Computed values for crystals of space group R-3c: formation energy and net spin moment per atom

The table covers 20 crystals of space group R-3c. Its columns give the formation energy and net spin moment per atom, as calculated with PBE in VASP 6.6.1.

```
crystal   formation energy (eV/atom)  net moment per atom (μB)
GdAlO3                        -3.274                      1.40
PrAlO3                        -3.259                      0.40
NdAlO3                        -3.249                      0.60
PrTiO3                        -3.247                      0.50
YCrO3                         -2.773                      0.00
GdGaO3                        -2.619                      1.40
LiMnF3                        -2.579                      1.00
VBO3                          -2.324                      0.40
TlFeO3                        -0.881                      0.61
LuNi3Si7                      -0.388                      0.00
CaNi3Si7                      -0.344                      0.00
CaNi3Ge7                      -0.240                      0.00
LaCo3Sn7                      -0.179                      0.00
CaMn3Si7                      -0.170                      0.57
Zn2Al3Fe                      -0.066                      0.08
VMn3Al2                       -0.050                      0.65
CrAl2Ga3                      -0.020                      0.00
YFe7Co3                        0.162                      2.01
RuH3                           0.379                      0.08
MnAl2Pb3                       0.388                      0.72
```

The net spin moment per atom of NdAlO3 and TlFeO3 is nearly the same (0.60 μB and 0.61 μB). Their formation energy values, -3.249 eV/atom and -0.881 eV/atom, are clearly apart. The formation energy does not follow the net spin moment per atom in any clear way here. The 3 crystals that contain nickel have a mean net spin moment per atom of 0.00 μB. The others have a mean of 0.61 μB.